### Minimum direct gap, electron affinity and ionisation energy for a set of films with (010) faces

Table entries give the minimum direct gap, electron affinity and ionisation energy for 13 films with (010) faces. These values come from PBE0@PBE calculations carried out in GPAW. The structures were not relaxed at the level used here. They were relaxed beforehand with PBEsol.

```
crystal	crystal structure	film	minimum direct gap (eV)	electron affinity (eV)	ionisation energy (eV)
SiGeO4(010)	Cmmm	6.1 Å	5.148	4.577	9.725
GaInN2(010)	Cm	6.7 Å	2.536	4.073	6.570
AlGa2Sb3(010)	Imm2	19.5 Å	2.176	3.508	5.231
Al3GaP4(010)	Cm	7.7 Å	3.248	3.350	6.598
AlGa2N3(010)	Immm	6.2 Å	2.834	3.290	5.623
Zn2Cd2TeSe3(010)	Cm	4.2 Å	3.967	2.826	6.793
GaAlN2(010)	Pmc2_1	10.9 Å	4.395	2.792	7.080
ZrHfO4(010)	Pc	15.1 Å	6.114	2.561	8.624
MgZn2CdTe4(010)	Cm	4.4 Å	3.836	2.510	6.346
SiGe(010)	Cm	3.9 Å, H-capped	3.490	2.285	5.775
InI(010)	Cmcm	6.2 Å	3.297	2.056	5.312
BaSeO3(010)	P2_1/m	8.5 Å	5.804	1.557	7.361
Rb2S(010)	Pnma	7.6 Å	2.977	0.976	3.919
```

The minimum direct gap ranges from 2.176 eV for AlGa2Sb3(010) to 6.114 eV for ZrHfO4(010). The ionisation energy and the minimum direct gap tend to increase together. The tendency does not hold for GaInN2(010) and InI(010). Of the two, GaInN2(010) has the higher ionisation energy, at 6.570 eV compared with 5.312 eV. Its minimum direct gap, however, is smaller: 2.536 eV compared with 3.297 eV. Al3GaP4(010) and MgZn2CdTe4(010) form a second exception. Al3GaP4(010) has the higher ionisation energy of the two, at 6.598 eV against 6.346 eV. Its minimum direct gap, however, is smaller than that of MgZn2CdTe4(010), at 3.248 eV against 3.836 eV. The mean minimum direct gap is 5.689 eV for the 3 crystals that contain oxygen. It is 3.276 eV for all other crystals in the table.